Crystals of space group P4/mmm that contain nitrogen, transverse speed of sound, elastic constant C33 and lattice parameter a

Calculated transverse speed of sound, elastic constant C33 and lattice parameter a for 9 crystals of space group P4/mmm that contain nitrogen (SevenNet-l3i5, SevenNet 0.13.0).

| crystal | transverse speed of sound (km/s) | C33 (GPa) | a (Å) |
|---|---|---|---|
| HfWCN | 2.5 | 693.30 | 3.2497 |
| TiVCN | 5.2 | 664.36 | 2.9921 |
| HfTiCN | 4.2 | 621.01 | 3.1908 |
| HfVN2 | 2.9 | 528.66 | 3.1030 |
| HfCrN2 | 2.7 | 446.51 | 3.1107 |
| ZrCrN2 | 3.7 | 427.29 | 3.1533 |
| TiCrN2 | 3.9 | 380.52 | 2.9553 |
| GaAlN2 | 4.6 | 311.89 | 2.9547 |
| Cd3BN3 | 1.9 | 142.84 | 3.3710 |

Of all entries, Cd3BN3 shows the largest lattice parameter a (3.3710 Å) and GaAlN2 the smallest (2.9547 Å). There is a general tendency here for a larger lattice parameter a to go with a lower transverse speed of sound. The trend fails for HfTiCN and HfVN2. Although the lattice parameter a of HfTiCN is larger (3.1908 Å, against 3.1030 Å), its transverse speed of sound is higher, at 4.2 km/s against 2.9 km/s. Replacing one element by the next one down its group does not change the lattice parameter a in one direction: TiCrN2 2.9553 Å, ZrCrN2 3.1533 Å, HfCrN2 3.1107 Å.